## Crystals that contain indium and their minimum direct gaps

The minimum direct gaps of 9 crystals that contain indium were calculated with r2SCAN in VASP, and the results are collected in the following table. The crystal structures used here had previously been relaxed with PBEsol. The mean atomic mass is not a result of the calculations but follows directly from the chemical formula.

```
crystal            minimum direct gap (eV)  mean atomic mass (u)
ScAl2InN4 (R-3m)                       2.9                    34
Al2InN3 (P6_3mc)                       1.7                    35
ScAlIn2O6 (P-6m2)                      3.1                    40
ScGa2InN4 (R3m)                        2.3                    44
AlInCu2S4 (I-4)                        1.2                    50
AlGaIn4N6 (P3m1)                       0.6                    53
AlGaIn3P5 (Imm2)                       1.6                    60
In2AgF3 (P-3m1)                        1.4                    66
In5AgTe8 (C2)                          0.5                   122
```

With 3.1 eV, ScAlIn2O6 has the largest minimum direct gap of all entries, whereas the minimum direct gap of In5AgTe8, 0.5 eV, is the smallest. A higher mean atomic mass is, for most entries, accompanied by a smaller minimum direct gap. This does not apply to every pair. AlGaIn3P5 has a higher mean atomic mass than AlInCu2S4 (60 u and 50 u) and nevertheless a larger minimum direct gap (1.6 eV and 1.2 eV). These calculations say nothing about whether all of the crystals can be made, and some exist only on paper.